# The band gaps of crystals of three elements

This table gives the band gaps of 12 crystals of three elements. The figures were calculated, using HSE06 within VASP 6.6.1. Before these calculations, the structures were relaxed using PBEsol, which is not the method used for the values here. We include the mean atomic mass for comparison, but it is derived from the formula rather than from the calculations.

\begin{tabular}{lrrr}
\hline
crystal & structure & mean atomic mass (u) & band gap (eV) \\
\hline
Si3Ge3Sn2 & Cm & 67.45 & 0.8 \\
YSc2N3 & Immm & 36.81 & 0.9 \\
YScN2 & P2/m & 40.47 & 0.9 \\
Mg2SnSe3 & Immm & 67.37 & 1.0 \\
Mg3AsH3 & Pm-3m & 21.55 & 2.8 \\
Sc2InN3 & I-4m2 & 41.13 & 3.0 \\
KLiSe & P4/nmm & 41.67 & 3.7 \\
MgGeO3 & C2/c & 28.99 & 4.3 \\
LuScO3 & R3m & 53.58 & 4.8 \\
LiTaO3 & R-3c & 47.18 & 4.8 \\
SrPbF4 & P4/mmm & 61.80 & 5.6 \\
TiGeO4 & P6\_3 & 30.75 & 6.1 \\
\hline
\end{tabular}

We find no clear pattern linking the band gap to the mean atomic mass in this set. The mean band gap is 5.0 eV among the 4 crystals that contain oxygen and 2.3 eV among those that do not. The band gap ranges from 0.8 eV for Si3Ge3Sn2 up to 6.1 eV for TiGeO4.